Using SIESTA with LDA+U, we computed the minimum direct gap, volume per atom and lattice parameter c of 11 crystals of space group Amm2 that contain oxygen. The table gives the values.

| crystal | minimum direct gap (eV) | volume per atom (Å³) | c (Å) |
|---|---|---|---|
| Ca2TiSnO6 | 3.529 | 12.2 | 5.659 |
| Ba2TiSnO6 | 2.223 | 13.1 | 5.718 |
| TiSnPb2O6 | 2.064 | 12.9 | 5.739 |
| HfTiSn2O6 | 1.976 | 13.0 | 5.815 |
| HfTiGe2O6 | 2.548 | 12.6 | 5.853 |
| Li8SnPbO8 | 1.774 | 10.5 | 7.137 |
| Li8ZrSnO8 | 3.240 | 10.3 | 7.191 |
| Li8GeSnO8 | 3.216 | 9.8 | 7.238 |
| Li8SiSnO8 | 3.386 | 9.5 | 7.239 |
| Li8TiSnO8 | 3.405 | 10.0 | 7.257 |
| Mg2CrMoO8 | 2.793 | 12.1 | 8.303 |

There was a general trend in the table for the lattice parameter c to be smaller when the volume per atom was larger. The trend did not hold for HfTiSn2O6 and Ca2TiSnO6: HfTiSn2O6 had the larger volume per atom (13.0 Å³, against 12.2 Å³ for Ca2TiSnO6), but its lattice parameter c, 5.815 Å, was larger than that of Ca2TiSnO6, 5.659 Å.